Entries: 9 crystals of space group P-62m. For each, density, formation energy and mean nearest-neighbour distance as calculated with SevenNet-l3i5 (SevenNet 0.13.0).

| crystal | density (g/cm³) | formation energy (eV/atom) | mean nearest-neighbour distance (Å) |
|---|---|---|---|
| ZrHfMn2Si2 | 7.908 | -0.73 | 2.5332 |
| La3TiO6 | 4.532 | -3.21 | 2.1300 |
| FeRhSi | 7.618 | -0.51 | 2.4362 |
| Sc3TiO6 | 3.229 | -3.23 | 1.9731 |
| Mn2P | 6.711 | -0.57 | 2.3263 |
| Cr2MoN3 | 7.520 | -0.46 | 2.0779 |
| Sc6FeTe2 | 4.916 | -0.65 | 2.8247 |
| NiPdGe | 9.497 | -0.43 | 2.4573 |
| Y3TiO6 | 3.907 | -3.23 | 2.0688 |

Crystals with a higher formation energy mostly have a higher density as well. Mn2P and ZrHfMn2Si2 go against the trend. Formation energy: -0.57 eV/atom and -0.73 eV/atom. Density: 6.711 g/cm³ and 7.908 g/cm³, so the density of Mn2P is lower. The 3 crystals that contain oxygen average -3.22 eV/atom in formation energy. The others average -0.56 eV/atom.